# Volume per atom and Young's modulus of crystals of space group Fm-3m

The volume per atom and Young's modulus of 10 crystals of space group Fm-3m were calculated with SevenNet-0 in SevenNet 0.13.0 and are gathered in the table that follows.

| crystal | volume per atom (Å³) | Young's modulus (GPa) |
|---|---|---|
| Sr2InPO6 | 11.9 | 228 |
| K2LiAlF6 | 12.7 | 65 |
| HfTiPb2O6 | 13.4 | 156 |
| BaCaZr2O6 | 14.9 | 219 |
| MnW3 | 15.4 | 112 |
| K2SiF6 | 15.7 | 26 |
| K2TaNbS6 | 22.8 | 86 |
| LaYTi2Se6 | 24.0 | 52 |
| CsGaCl3 | 29.8 | 28 |
| RbNa2BiI6 | 53.0 | 19 |

The largest volume per atom in the set belongs to RbNa2BiI6 (53.0 Å³), and the smallest belongs to Sr2InPO6 (11.9 Å³). Crystals with a higher Young's modulus tend to have a smaller volume per atom, though the trend is not strict. Among the crystals that break the pattern are BaCaZr2O6 and K2LiAlF6, where a higher Young's modulus for BaCaZr2O6 (219 GPa against 65 GPa) goes with a larger volume per atom (14.9 Å³ against 12.7 Å³). Separating out the 3 crystals that contain oxygen gives a mean volume per atom of 13.4 Å³ for that group and 24.8 Å³ for the remainder.

The calculations leave open whether all of these crystals can be prepared, and some of them exist only as computed structures.